## Crystals that contain carbon: mean nearest-neighbour distances

Calculations with GPAW 26.7.0 at the PBE level furnish the mean nearest-neighbour distances of the 15 crystals that contain carbon collected in the following table. The mean atomic mass is not a result of the calculations but follows directly from the chemical formula.

| crystal | structure | mean atomic mass (u) | mean nearest-neighbour distance (Å) |
|---|---|---|---|
| TaNbC2 | Cm | 74.5 | 2.23 |
| ZrTaAlC3 | Imm2 | 55.9 | 2.22 |
| Si3Ge2C | I-4m2 | 40.3 | 2.21 |
| TaC | P-62m | 96.5 | 2.17 |
| NbSi3Ge3C | R3m | 50.9 | 2.13 |
| V6Cu2CO | P4/mmm | 46.1 | 2.13 |
| Al5Ga7C3 | P1 | 43.9 | 2.09 |
| V2CO | P-6m2 | 32.5 | 2.09 |
| Si8SnC3 | Cm | 31.6 | 2.06 |
| Ni2TeCS2 | P2_1 | 53.5 | 2.03 |
| MoC | zinc blende | 54.0 | 2.03 |
| SiC | wurtzite | 20.0 | 1.90 |
| TiC2 | P6/mmm | 24.0 | 1.85 |
| Si3C5 | P3m1 | 18.0 | 1.77 |
| Zn6B2C3O3 | Pmm2 | 35.6 | 1.76 |

The extremes of mean nearest-neighbour distance are found in TaNbC2 (2.23 Å) and Zn6B2C3O3 (1.76 Å). There is a general tendency for the mean nearest-neighbour distance to be larger in those crystals whose mean atomic mass is higher. Compare MoC with Si3Ge2C: the mean atomic mass is higher for MoC (54.0 u, against 40.3 u), whereas the mean nearest-neighbour distance is smaller (2.03 Å, against 2.21 Å).